Listed below are 8 films with (11-20) faces together with their mean nearest-neighbour distance and surface energy. The values come from PET-OMat-S+D3(BJ) calculations performed in UPET 0.3.1.

| crystal | crystal structure | film | mean nearest-neighbour distance (Å) | surface energy (J/m²) |
|---|---|---|---|---|
| BeO(11-20) | wurtzite | 8.1 Å | 1.5900 | 1.916 |
| MgSiN2(11-20) | P3m1 | 4.6 Å | 1.7713 | 1.639 |
| Na2PdC2(11-20) | P-3m1 | 6.7 Å | 1.9033 | 0.630 |
| Rb2PdC2(11-20) | P-3m1 | 10.7 Å | 2.0970 | 0.398 |
| Be2CdHgS4(11-20) | P3m1 | 3.7 Å | 2.1892 | 0.298 |
| Zn2SeS(11-20) | P3m1 | 3.9 Å | 2.3012 | 0.476 |
| AlTlAsP(11-20) | P3m1 | 4.1 Å | 2.4189 | 0.551 |
| K5BrCl4(11-20) | R-3m | 9.1 Å | 3.0792 | 0.351 |

There is a general tendency for the surface energy to decrease as the mean nearest-neighbour distance increases, with some departures from it. A case that does not fit is the comparison of AlTlAsP(11-20) (mean nearest-neighbour distance 2.4189 Å, surface energy 0.551 J/m²) with Rb2PdC2(11-20) (mean nearest-neighbour distance 2.0970 Å, surface energy 0.398 J/m²), where the larger mean nearest-neighbour distance is accompanied by a higher surface energy. The mean nearest-neighbour distances range from 1.5900 Å for BeO(11-20) to 3.0792 Å for K5BrCl4(11-20).